Calculated mean nearest-neighbour distance and formation energy of crystals of two elements

Calculations with r2SCAN-L, performed in VASP, provide the mean nearest-neighbour distance and formation energy of the 14 crystals of two elements shown below.

```
crystal    structure  mean nearest-neighbour distance (Å)  formation energy (eV/atom)
NbPt            Pmma                                2.805                     −0.6127
Hf3Pt          Pm-3n                                2.775                     −0.4948
TiAl3     Cu3Au type                                2.785                     −0.4078
Zr3Sn          Pm-3n                                2.903                     −0.3525
Ga2Ru         P4/mmm                                2.548                     −0.3094
Ta3Rh          Pm-3n                                2.655                     −0.3086
Al5Mo            R32                                2.706                     −0.2560
AlAu2         I4/mmm                                2.748                     −0.2319
TaAl5            R32                                2.729                     −0.1998
Al2Cu         I4/mcm                                2.508                     −0.1326
PdTe     zinc blende                                2.612                     −0.1240
Al2Cu       I4_1/amd                                2.585                     −0.0966
TiCu3          Fm-3m                                2.557                     −0.0515
V7Cu           Im-3m                                2.574                      0.0581
```

- Values of the mean nearest-neighbour distance extend from 2.903 Å in the case of Zr3Sn to 2.508 Å in the case of Al2Cu (I4/mcm).
- There is a general tendency for the mean nearest-neighbour distance to be smaller when the formation energy is higher.
- The tendency does not hold for TaAl5 and Ga2Ru: TaAl5 has the higher formation energy of the two, −0.1998 eV/atom against −0.3094 eV/atom, but its mean nearest-neighbour distance, 2.729 Å, is larger than that of Ga2Ru, 2.548 Å.
- A further exception is V7Cu, whose formation energy of 0.0581 eV/atom is higher than the −0.1326 eV/atom of Al2Cu (I4/mcm), yet whose mean nearest-neighbour distance of 2.574 Å is larger than that of Al2Cu (I4/mcm) (2.508 Å).